Band gap, effective electron mass and effective hole mass of crystals with the rock-salt structure: calculated values

Using FLEUR with WC, I calculated the band gap, effective electron mass and effective hole mass of 6 crystals with the rock-salt structure, and these are the values. I used structures that had been relaxed beforehand with PBE.

| crystal | band gap (eV) | electron mass (mₑ) | hole mass (mₑ) |
|---|---|---|---|
| CaS | 2.26 | 0.42 | 0.49 |
| MgO | 4.42 | 0.34 | 0.84 |
| AgI | 0.60 | 0.27 | 0.42 |
| AgCl | 0.72 | 0.26 | 0.71 |
| AgBr | 0.49 | 0.18 | 0.56 |
| ZnO | 0.70 | 0.17 | 0.73 |

Of all entries, CaS shows the largest effective electron mass, at 0.42 mₑ, while the smallest effective electron mass belongs to ZnO, at 0.17 mₑ. As a tendency, I see a larger band gap in the crystals whose effective electron mass is larger. An exception to this tendency: CaS has an effective electron mass of 0.42 mₑ, above the 0.34 mₑ of MgO, but its band gap (2.26 eV) is smaller than that of MgO (4.42 eV). Replacing one element by the next in its group, as in AgCl 0.26 mₑ, AgBr 0.18 mₑ, AgI 0.27 mₑ, moves the effective electron mass up and down rather than steadily.